Calculated lattice parameter a, lattice parameter b and formation energy of crystals of space group P2_1/c that contain chlorine

The lattice parameter a, lattice parameter b and formation energy shown below were computed for 6 crystals of space group P2_1/c that contain chlorine using r2SCAN in VASP 6.6.1.

| crystal | a (Å) | b (Å) | formation energy (eV/atom) |
|---|---|---|---|
| KAuCl4 | 8.74 | 6.39 | -1.109 |
| K2SnCl6 | 7.07 | 7.20 | -1.708 |
| Na3YCl6 | 6.77 | 7.25 | -2.308 |
| RbAuCl4 | 9.00 | 6.56 | -1.125 |
| K2TiCl6 | 6.93 | 6.94 | -2.072 |
| K2TeCl6 | 7.07 | 7.58 | -1.446 |

The formation energy ranges from -2.308 eV/atom for Na3YCl6 to -1.109 eV/atom for KAuCl4. A larger lattice parameter a generally goes along with a higher formation energy in this set. An example of an exception is provided by RbAuCl4 and KAuCl4. The lattice parameter a is larger for RbAuCl4 (9.00 Å) than for KAuCl4 (8.74 Å), but the formation energy is lower for RbAuCl4, at -1.125 eV/atom against -1.109 eV/atom.